Listed in the table are the density and volume per atom of 10 crystals with the rock-salt structure, computed with TPSS using the VASP code. The column with the mean atomic mass follows from the formula alone, not from the calculations.

```
crystal  mean atomic mass (u)  density (g/cm³)  volume per atom (Å³)
SrSe                     83.3              4.4                  31.1
InSb                    118.3              6.9                  28.4
SnS                      75.4              5.1                  24.6
YSe                      83.9              5.8                  23.9
KH                       20.1              1.4                  23.0
BaO                      76.7              6.0                  21.3
PrO                      78.5              8.3                  15.7
FeO                      35.9              6.1                   9.8
AlN                      20.5              4.1                   8.4
LiH                       4.0              0.9                   7.5
```

Of all the crystals in the table, SrSe has the largest volume per atom, at 31.1 Å³, and LiH the smallest volume per atom, at 7.5 Å³. Crystals with a larger volume per atom tend to have a higher mean atomic mass as well, although the trend is not strict. Look at SnS and PrO to see that the rule is not strict: SnS has a larger volume per atom (24.6 Å³ against 15.7 Å³), but a lower mean atomic mass (75.4 u against 78.5 u).